Crystals that contain cobalt: maximum atomic spin moments

I used SIESTA with vdW-DF-cx to calculate the maximum atomic spin moments of 7 crystals that contain cobalt, and the table lists the results. The geometry of each crystal comes from a prior relaxation with PBEsol. I obtained the mean atomic mass from the formula, not from the calculations.

```
crystal              mean atomic mass (u)  max. spin moment of an atom (μB)
HfCoPt6 (P4/mmm)                    176.0                             2.110
Co3NiH4 (Pm-3m)                      29.9                             0.979
MnFeCo2Ni4 (Pmm2)                    57.9                             2.968
CoRuSiGe (Pmn2_1)                    65.2                             0.406
CoNiH2 (P4/mmm)                      29.9                             0.880
TiCo (CsCl type)                     53.4                             0.477
Co2CuAg3Sn2 (P-4m2)                  92.8                             0.962
```

Of the crystals in the table, MnFeCo2Ni4 has the largest maximum atomic spin moment (2.968 μB) and CoRuSiGe the smallest (0.406 μB). In this table, the maximum atomic spin moment and the mean atomic mass show no clear relation to each other. Although the maximum atomic spin moment is almost equal for Co3NiH4 (0.979 μB) and Co2CuAg3Sn2 (0.962 μB), the mean atomic mass is 29.9 u for Co3NiH4 and 92.8 u for Co2CuAg3Sn2.